### The elastic constant C13, formation energy and elastic constant C12 of crystals that contain palladium

The following table gathers the elastic constant C13, formation energy and elastic constant C12 of 16 crystals that contain palladium. All values come from calculations with SevenNet-0, carried out in SevenNet.

```
crystal       structure  C13 (GPa)  formation energy (eV/atom)  C12 (GPa)
FeCo2Pd            P4mm         64                        0.06       21.5
InAuPdSn           P3m1         66                       -0.38       76.4
Pd3GeSn2           R-3m         83                       -0.36       84.1
InAgAuPd           P3m1         71                       -0.13       85.3
YbPd5            P6/mmm         90                       -0.44       90.9
NiPdSn2           P-3m1         96                       -0.40       99.4
PdPtSbI            P3m1         91                       -0.26      111.9
CoPdRu2Si8         R-3m        155                       -0.40      147.3
Al2Cu2Au3Pd2       P3m1        116                       -0.36      150.9
Ni2PdPt          I4/mmm        197                       -0.05      177.9
NiPdSi             P3m1        125                       -0.50      192.4
Ni3Pd2Pt3          P4mm        204                        0.05      196.1
CoNi2Pd          I4/mmm        173                        0.09      200.6
Pd4SiGe           P-6m2        131                       -0.51      245.7
CoPdW8Si2          P422        203                       -0.07      269.3
Ta3Pd8Si          P-6m2        140                       -0.38      339.7
```

The formation energy does not appear to follow the elastic constant C13 in any clear way across this table. Of the crystals in the table, CoNi2Pd has the highest formation energy, 0.09 eV/atom, and Pd4SiGe the lowest, -0.51 eV/atom. For the 4 crystals that contain cobalt, the mean formation energy is -0.08 eV/atom, and for all the others it is -0.31 eV/atom. Calculations of this type leave open whether all the crystals listed can be made, and some of them have so far existed only on paper.